This table holds the lattice parameter c, mean nearest-neighbour distance and density of 10 crystals of the NiAs type. All values were computed in CP2K 2026.2 at the rev-vdW-DF2 level.

| crystal | c (Å) | mean nearest-neighbour distance (Å) | density (g/cm³) |
|---|---|---|---|
| AuSn | 5.6270 | 2.87 | 10.9 |
| PtBi | 5.5614 | 2.86 | 14.0 |
| PdTe | 5.7497 | 2.84 | 8.7 |
| AlAg | 8.9628 | 2.82 | 6.6 |
| PtSn | 5.5219 | 2.78 | 12.2 |
| ZnSe | 6.2121 | 2.69 | 6.1 |
| ZnS | 5.9209 | 2.56 | 4.8 |
| InN | 5.7234 | 2.38 | 7.9 |
| ScN | 5.4967 | 2.27 | 4.2 |
| WN | 5.7868 | 2.18 | 16.3 |

There is no clear connection here between the lattice parameter c and the density. A similar lattice parameter c does not mean a similar density: InN and WN have lattice parameters c of 5.7234 Å and 5.7868 Å but densities of 7.9 g/cm³ and 16.3 g/cm³. The lattice parameter c ranges from 5.4967 Å for ScN up to 8.9628 Å for AlAg.